### Crystals that contain lead: mean nearest-neighbour distance and minimum optical phonon frequency

This table covers 7 crystals that contain lead. It shows mean nearest-neighbour distance and minimum optical phonon frequency. Each value is a PBE result from GPAW 26.7.0.

\begin{tabular}{lrr}
\hline
crystal & mean nearest-neighbour distance (Å) & min. optical phonon at Γ (cm⁻¹) \\
\hline
CdPbTe2 (R-3m) & 3.121 & 34.5 \\
SnPbTe3 (R3m) & 3.052 & 31.2 \\
TiSnPb2O6 (P4mm) & 2.064 & 15.0 \\
Si2Ge3Pb (I-4m2) & 2.505 & 43.9 \\
CdPb3S4 (Pmmm) & 2.875 & -54.8 \\
CaAl2SiPb (P3m1) & 2.701 & 62.4 \\
SnPb (NiAs type) & 3.205 & 49.0 \\
\hline
\end{tabular}

No clear link between mean nearest-neighbour distance and minimum optical phonon frequency appears here. Mean nearest-neighbour distance spans from 2.064 Å for TiSnPb2O6 to 3.205 Å for SnPb. So SnPb has the largest mean nearest-neighbour distance and TiSnPb2O6 the smallest mean nearest-neighbour distance.

Read negative values in the table as imaginary frequencies. When one appears, the structure cannot be stable in this arrangement.